**Longitudinal speed of sound and Debye temperature of crystals that contain nickel**

The data cover 12 crystals that contain nickel. For each one the table gives the longitudinal speed of sound and Debye temperature. We calculated them with PET-OMat-S, using UPET.

| crystal | longitudinal speed of sound (km/s) | elastic Debye temperature (K) |
|---|---|---|
| CoNiPt2 (P3m1) | 4.446 | 296.82 |
| TaNi (P4/nmm) | 4.653 | 308.73 |
| FeNiPt (P3m1) | 4.829 | 357.85 |
| Y2Ni2SiTe (R3m) | 4.884 | 335.56 |
| TiNi3Ir3W (Pmm2) | 5.256 | 400.09 |
| Ti2TaNi2PdGe3 (Amm2) | 5.303 | 373.40 |
| ScNiSb (half-Heusler) | 5.444 | 398.38 |
| Al3Fe4Ni (Cmmm) | 5.519 | 418.73 |
| Mn5Fe4Co6Ni (Fmmm) | 5.640 | 512.43 |
| Al2Ni3Cu3 (P-4m2) | 5.684 | 424.82 |
| NiCuRu2 (R3m) | 5.724 | 437.68 |
| Al2NiCu (P2/m) | 5.947 | 427.20 |

- Among these crystals, the longitudinal speed of sound of Al2NiCu is highest, at 5.947 km/s. The longitudinal speed of sound of CoNiPt2 is lowest, at 4.446 km/s.
- Crystals with a higher Debye temperature mostly have a higher longitudinal speed of sound as well. There are exceptions.
- Compare Mn5Fe4Co6Ni and Al2NiCu. Mn5Fe4Co6Ni has the higher Debye temperature, 512.43 K against 427.20 K. But its longitudinal speed of sound is lower, 5.640 km/s against 5.947 km/s.
- Of the crystals listed, 3 contain copper. On average their longitudinal speed of sound is 5.785 km/s. The other crystals average 5.108 km/s.